### Table of mean nearest-neighbour distance and minimum direct gap for crystals that contain aluminium

Using GPAW at the RPBE level, we calculated the mean nearest-neighbour distance and minimum direct gap of 14 crystals that contain aluminium. The results are tabulated below. The calculations do not produce the mean atomic mass, which is determined by the formula of each crystal.

| crystal | mean nearest-neighbour distance (Å) | minimum direct gap (eV) | mean atomic mass (u) |
|---|---|---|---|
| Al2InSb3 (P3m1) | 2.7399 | 0.400 | 89.01 |
| AlGa2As3 (I-4m2) | 2.5109 | 0.554 | 65.20 |
| Al5InAs6 (P3m1) | 2.5108 | 0.870 | 58.27 |
| Al2GaAs3 (P3m1) | 2.5044 | 0.901 | 58.08 |
| LuAlGaN3 (Imm2) | 2.1188 | 1.282 | 52.28 |
| Y3AlN4 (P-43m) | 2.1124 | 0.782 | 43.72 |
| AlGa2P3 (I-4m2) | 2.4098 | 1.735 | 43.23 |
| InAlN2 (R-3m) | 2.1720 | 1.958 | 42.45 |
| AlInCu2O4 (P-3m1) | 1.9485 | 1.199 | 41.61 |
| AlGa2N3 (I-4m2) | 1.9640 | 2.031 | 34.74 |
| ScAlCu2O4 (P-3m1) | 1.9326 | 2.170 | 32.88 |
| GaAlN2 (Pmn2_1) | 1.9347 | 2.546 | 31.18 |
| AlP (zinc blende) | 2.4018 | 3.029 | 28.98 |
| AlH3 (Pnnm) | 1.7240 | 3.466 | 7.50 |

Crystals with a higher mean atomic mass generally have a smaller minimum direct gap, although the trend is not without exceptions. Compare Al2GaAs3 with Y3AlN4: the former has the higher mean atomic mass, at 58.08 u against 43.72 u, but its minimum direct gap of 0.901 eV is larger than the 0.782 eV of Y3AlN4.